We calculate the band gap and density of 16 crystals of three elements with PBEsol in VASP, and the following table reports the results.

\begin{tabular}{lrr}
\hline
crystal & band gap (eV) & density (g/cm³) \\
\hline
Ga3Au10Sn3 (P1) & 0.0 & 13.754 \\
Mg3PN (Pm-3m) & 1.7 & 2.738 \\
Na3TeH (Pm-3m) & 2.7 & 3.147 \\
LaAgS2 (P4/nmm) & 0.0 & 5.768 \\
CaAgI (P4/nmm) & 0.0 & 5.239 \\
Al7GaO12 (P1) & 5.3 & 4.299 \\
Mg2SbCl (R-3m) & 0.0 & 3.466 \\
Ga3AlN4 (Cm) & 2.2 & 5.454 \\
Ge2Sb2Te5 (R-3m) & 0.1 & 6.414 \\
ScAl3N4 (P1) & 3.4 & 3.369 \\
Al3InN4 (Pm) & 2.1 & 4.502 \\
H2CBr2 (C2/c) & 4.2 & 3.082 \\
Ga4SbAs3 (P-43m) & 0.0 & 5.380 \\
Pd2TeS (P-6m2) & 0.0 & 8.349 \\
CsPbBr3 (cubic perovskite) & 1.4 & 4.732 \\
Mg7ZnS8 (P1) & 3.5 & 2.306 \\
\hline
\end{tabular}

The table shows a general tendency for the density to drop as the band gap grows. One exception concerns Ga3AlN4 and Mg2SbCl: Ga3AlN4 has the larger band gap, 2.2 eV compared with 0.0 eV, but its density, 5.454 g/cm³, is higher than the 3.466 g/cm³ of Mg2SbCl. For the density, Ga3Au10Sn3 marks the upper end of the table at 13.754 g/cm³, and Mg7ZnS8 marks the lower end at 2.306 g/cm³. For the 3 crystals that contain magnesium, the density averages 2.837 g/cm³. The remaining crystals average 5.653 g/cm³.